I calculated the minimum direct gap and Young's modulus of 13 crystals that contain indium with vdW-DF-cx, using SIESTA 5.4.2, and collected the results in the table below.

```
crystal      structure  minimum direct gap (eV)  Young's modulus (GPa)
GaInTe2          P-6m2                     0.29                     42
GaInSe2            R3m                     0.31                     44
Ga3InTe2Se2       P3m1                     0.35                     37
In2CdTe4           I-4                     0.72                     34
In2CdSe4           I-4                     0.83                     42
Sc2AlInN4       P4/mmm                     0.83                    333
GaInS2             R3m                     0.94                     48
GaInS2          P6_3mc                     0.96                     49
GaInS2           P-6m2                     0.99                     50
Sc2GaInSe6          R3                     1.06                     60
Sc2GaInS6           R3                     1.67                     74
ScInN2            R-3m                     2.33                    276
InB3N4           P-43m                     3.39                    380
```

I see a tendency for crystals with a higher Young's modulus to have a larger minimum direct gap too, with some exceptions. Against this tendency, the minimum direct gap of Sc2AlInN4 (0.83 eV) is smaller than that of GaInS2 (P-6m2) (0.99 eV), although Sc2AlInN4 has a higher Young's modulus (333 GPa against 50 GPa). Whether each of these crystals can be made is not something these calculations can tell. A few exist only on paper.